In the unnamed code, with PBEsol, the maximum atomic spin moment, defect formation energy and maximum shift of a host atom were calculated for 11 point defects in crystals that contain chromium, and the table reports the results.

| crystal | crystal structure | defect | max. spin moment of an atom (μB) | defect formation energy (eV) | max. shift of a host atom (Å) |
|---|---|---|---|---|---|
| CrF3 | R-3c | Cr interstitial, cell of 33 atoms | 3.1 | 13.819 | 0.165 |
| Nb3CrS6 | P6_322 | S vacancy, cell of 39 atoms | 2.7 | 3.683 | 0.092 |
| NaCrS2 | R-3m | S vacancy, cell of 27 atoms | 2.7 | 3.348 | 0.046 |
| ThCr4Al8 | I4/mmm | Th-on-Al antisite (12-fold site), cell of 26 atoms | 0.0 | 2.020 | 0.244 |
| MnCr2O4 | spinel | Mn vacancy (site 2 of 2), cell of 27 atoms | 3.8 | 1.830 | 0.104 |
| Cr4InAgSe8 | F-43m | Ag-on-Cr antisite, cell of 28 atoms | 2.8 | 1.718 | 0.216 |
| Zn3CrAs2Cl2 | Cmm2 | As vacancy, cell of 31 atoms | 3.4 | 1.610 | 0.752 |
| Cr2F5 | C2/c | Cr vacancy (4-fold site), cell of 27 atoms | 2.9 | 1.155 | 0.689 |
| Rb3Cr2Cl9 | P6_3/mmc | Cr interstitial, cell of 29 atoms | 3.5 | 1.051 | 0.224 |
| CrAlMoC | P6_3mc | Al-on-Mo antisite, cell of 32 atoms | 0.5 | 0.845 | 0.077 |
| CrCuS2 | R3m | Cu vacancy, cell of 27 atoms | 2.6 | 0.056 | 0.090 |

In this table, the defect formation energy and the maximum atomic spin moment show no clear relation. At 13.819 eV, the defect formation energy of the Cr interstitial in CrF3 is the highest in the set. That of the Cu vacancy in CrCuS2, 0.056 eV, is the lowest.